## Results for point defects in crystals that contain titanium: distance to the site's neighbours and substitution energy

Below, the distance to the site's neighbours and substitution energy are listed for 17 point defects in crystals that contain titanium. These values were obtained from calculations with MACE-MPA-0 in MACE.

| crystal | crystal structure | defect | mean distance to neighbours (Å) | substitution energy (eV) |
|---|---|---|---|---|
| TiO2 | I4_1/amd | Cu-doped, cell of 54 atoms | 2.037 | 8.182 |
| SrTiO3 | I4/mcm | H-doped, cell of 40 atoms | 2.076 | 3.884 |
| TiHgN2 | P3m1 | C-doped, cell of 36 atoms | 2.094 | 2.499 |
| TiZn2O4 | P4_322 | Zr-doped, cell of 28 atoms | 2.114 | −0.371 |
| HfTiO4 | P2_12_12 | Zr-doped, cell of 24 atoms | 2.123 | 0.701 |
| TiSiC2 | R3m | Hf-doped, −1% biaxial strain in the (0001) plane, cell of 64 atoms | 2.152 | 0.417 |
| Ti2NbMoN4 | P-3m1 | W-doped, cell of 32 atoms | 2.179 | 0.268 |
| HfTi2N3 | I4/mmm | Zr-doped, cell of 30 atoms | 2.226 | 0.427 |
| Ti3CrN4 | P4/mmm | P-doped, cell of 32 atoms | 2.241 | 2.953 |
| Zr2HfTiN4 | P2/m | W-doped, cell of 32 atoms | 2.261 | 3.044 |
| TiTaC2 | R-3m | Zr-doped, cell of 32 atoms | 2.274 | −0.326 |
| BaSrTi2O6 | Pmm2 | P-doped, cell of 30 atoms | 2.293 | 7.250 |
| Ti4C3 | R-3m | P-doped, cell of 28 atoms | 2.364 | −1.020 |
| Zr2HfTiO8 | I-42m | S-doped, cell of 24 atoms | 2.469 | 3.965 |
| TiSe2 | – | V-doped, sheet, cell of 36 atoms | 2.546 | 1.277 |
| TiTaSi2 | Immm | Hf-doped, cell of 32 atoms | 2.874 | 0.309 |
| Ti | P6/mmm | Ag-doped, cell of 36 atoms | 2.981 | 0.588 |

When the crystals are compared by distance to the site's neighbours and by substitution energy, no clear connection between the two is found. The largest distance to the site's neighbours in the table is found for Ag-doped Ti (2.981 Å), and the smallest for Cu-doped TiO2 (2.037 Å). Similar values of distance to the site's neighbours, 2.274 Å for Zr-doped TiTaC2 and 2.293 Å for P-doped BaSrTi2O6, go here with clearly different substitution energies: −0.326 eV and 7.250 eV. The energies listed are for neutral defects, where atoms are exchanged with the pure elements.